Calculated effective hole mass and band gap for 7 crystals that contain scandium follow. Method: PBEsol, program: FLEUR. All structures were relaxed with PBE before these calculations. Mean atomic mass follows directly from composition and needs no calculation.

```json
[
  {"crystal": "Sc4Al3N7 (C2/m)", "mean atomic mass (u)": 26, "hole mass (mₑ)": 0.44, "band gap (eV)": 0.567},
  {"crystal": "ScInO3 (R-3c)", "mean atomic mass (u)": 42, "hole mass (mₑ)": 0.76, "band gap (eV)": 1.820},
  {"crystal": "ScInN2 (P-3m1)", "mean atomic mass (u)": 47, "hole mass (mₑ)": 0.42, "band gap (eV)": 0.647},
  {"crystal": "Y2ScAlN4 (I4/mmm)", "mean atomic mass (u)": 38, "hole mass (mₑ)": 0.35, "band gap (eV)": 0.370},
  {"crystal": "ScBN2 (P3m1)", "mean atomic mass (u)": 21, "hole mass (mₑ)": 1.09, "band gap (eV)": 2.001},
  {"crystal": "ScInN2 (R3m)", "mean atomic mass (u)": 47, "hole mass (mₑ)": 0.94, "band gap (eV)": 1.159},
  {"crystal": "ScGaN2 (P3m1)", "mean atomic mass (u)": 36, "hole mass (mₑ)": 2.35, "band gap (eV)": 2.001}
]
```

As a rule, the band gap is larger in crystals whose effective hole mass is larger. Sc4Al3N7 and ScInN2 (P-3m1) go against this tendency. Sc4Al3N7 has the larger effective hole mass (0.44 mₑ against 0.42 mₑ), yet its band gap is smaller: 0.567 eV against 0.647 eV.